**Calculated maximum zone-centre phonon frequency without LO shift, elastic constant C11, elastic constant C44 and lattice parameter a across crystals with the half-Heusler structure**

Using SevenNet-0 in SevenNet, we calculated the maximum zone-centre phonon frequency without LO shift, elastic constant C11, elastic constant C44 and lattice parameter a of 7 crystals with the half-Heusler structure, and the results are listed below.

| crystal | max. phonon at Γ, no LO shift (cm⁻¹) | C11 (GPa) | C44 (GPa) | a (Å) |
|---|---|---|---|---|
| ZrCoP | 248.0 | 257.99 | 31.09 | 5.7292 |
| CoSiGe | 266.4 | 160.67 | 18.14 | 5.4965 |
| TiAlCu | 273.9 | 155.18 | 29.31 | 5.8100 |
| YRuBi | 136.4 | 128.00 | 21.96 | 6.6332 |
| AlInCu | 191.0 | 96.26 | 14.22 | 6.0995 |
| KInPt | 157.3 | 77.84 | 14.45 | 6.9445 |
| AlInHg | 115.1 | 37.19 | 0.49 | 6.7485 |

The highest maximum zone-centre phonon frequency without LO shift in the table belongs to TiAlCu (273.9 cm⁻¹). The lowest maximum zone-centre phonon frequency without LO shift belongs to AlInHg (115.1 cm⁻¹). A larger lattice parameter a mostly comes with a lower maximum zone-centre phonon frequency without LO shift in this table, though not in every case.

Counterexample: TiAlCu, lattice parameter a 5.8100 Å, maximum zone-centre phonon frequency without LO shift 273.9 cm⁻¹, against ZrCoP, lattice parameter a 5.7292 Å, maximum zone-centre phonon frequency without LO shift 248.0 cm⁻¹. The lattice parameter a is larger for TiAlCu, the maximum zone-centre phonon frequency without LO shift higher. Splitting the table, the 3 entries that contain indium come out at a mean maximum zone-centre phonon frequency without LO shift of 154.5 cm⁻¹, compared with 231.2 cm⁻¹ for the remainder.